This table gives the electron affinity, minimum direct gap and ionisation energy of 6 films that contain gallium, as obtained from optB88-vdW calculations carried out in SIESTA. We did not relax the structures again. They had already been relaxed with PBE.

| crystal | crystal structure | film | electron affinity (eV) | minimum direct gap (eV) | ionisation energy (eV) |
|---|---|---|---|---|---|
| NaGaSe2(101) | I4/mcm | 4.9 Å | 2.4 | 2.1 | 4.490 |
| ScAlGaN3(010) | Imm2 | 6.6 Å | 2.8 | 1.9 | 4.683 |
| LiGaS2(110) | I-42d | 10.0 Å | 3.6 | 2.7 | 6.369 |
| GaN(10-10) | wurtzite | 5.6 Å | 4.1 | 2.0 | 5.864 |
| AlGa2As3(010) | Imm2 | 6.1 Å | 4.9 | 0.9 | 5.351 |
| Al2Ga3P5(11-20) | R3m | 5.8 Å | 5.0 | 0.6 | 5.625 |

- Looking down the table, one sees that the minimum direct gap mostly runs opposite to the electron affinity: crystals with a larger electron affinity usually have a smaller minimum direct gap.
- LiGaS2(110) is an exception to this trend: its electron affinity is larger than that of NaGaSe2(101) (3.6 eV against 2.4 eV), yet its minimum direct gap is larger (2.7 eV against 2.1 eV).
- If the table is split into the 3 crystals that contain aluminium and the others, the mean minimum direct gap is 1.1 eV for the first group and 2.3 eV for the second.